Calculations with LDA, carried out in PySCF 2.15.1, give the density of states near the Fermi level and Fermi velocity of the 18 elemental crystals listed below. Structural relaxation had already been done with PBEsol, and the calculations use those structures.

| crystal | structure | DOS within 0.2 eV of the Fermi level (states/eV per atom) | mean Fermi velocity (×10⁵ m/s) |
|---|---|---|---|
| Ag | fcc | 0.3 | 14.36 |
| Cu | fcc | 0.3 | 11.24 |
| Si | Pm-3m | 0.4 | 13.12 |
| Sn | I4_1/amd | 0.5 | 13.08 |
| Se | Pmma | 0.5 | 11.37 |
| Sb | fcc | 0.7 | 14.23 |
| Co | hcp | 0.8 | 3.87 |
| Gd | hcp | 0.9 | 3.39 |
| Pt | bcc | 0.9 | 7.00 |
| Ta | bcc | 1.2 | 6.56 |
| Ni | fcc | 1.7 | 2.89 |
| Pt | fcc | 1.8 | 4.42 |
| Y | hcp | 1.9 | 2.61 |
| Sc | hcp | 1.9 | 2.37 |
| Pd | fcc | 2.1 | 3.00 |
| Nd | fcc | 2.3 | 3.27 |
| Nd | hcp | 2.8 | 1.74 |
| Nd | bcc | 3.5 | 2.62 |

A mean density of states near the Fermi level of 2.9 states/eV per atom is found for the 3 crystals that contain neodymium, compared with 1.1 states/eV per atom for the others. Where the density of states near the Fermi level is higher, the Fermi velocity is mostly lower. Against this trend, Sb has a higher density of states near the Fermi level than Cu (0.7 states/eV per atom and 0.3 states/eV per atom), but a Fermi velocity that is higher, 14.23 ×10⁵ m/s as opposed to 11.24 ×10⁵ m/s.